# Band gap, volume per atom and density of crystals with the fluorite structure that contain oxygen

The table lists the band gap, volume per atom and density of 7 crystals with the fluorite structure that contain oxygen, calculated with PBEsol in the unnamed code. The mean atomic mass is included for reference. It is derived from the formula rather than from the calculations.

| crystal | band gap (eV) | mean atomic mass (u) | volume per atom (Å³) | density (g/cm³) |
|---|---|---|---|---|
| CuO2 | 0.0 | 31.8 | 8.97 | 5.9 |
| PbO2 | 0.0 | 79.7 | 12.63 | 10.5 |
| SnO2 | 0.1 | 50.2 | 10.96 | 7.6 |
| TeO2 | 0.7 | 53.2 | 12.57 | 7.0 |
| CeO2 | 2.0 | 57.4 | 13.11 | 7.3 |
| ZrO2 | 3.3 | 41.1 | 10.82 | 6.3 |
| HfO2 | 3.7 | 70.2 | 10.69 | 10.9 |

The highest density in the table belongs to HfO2 (10.9 g/cm³), the lowest density to CuO2 (5.9 g/cm³). A higher mean atomic mass is, for most entries, accompanied by a higher density. Compared with HfO2, PbO2 combines a higher mean atomic mass (79.7 u versus 70.2 u) with a lower density (10.5 g/cm³ versus 10.9 g/cm³), contrary to the tendency stated above. Compared with HfO2, PbO2 has heavier atoms and yet a lower density. Its atoms take up more room (12.63 Å³ against 10.69 Å³ per atom), and because density equals mean atomic mass over volume per atom, this fully accounts for the result.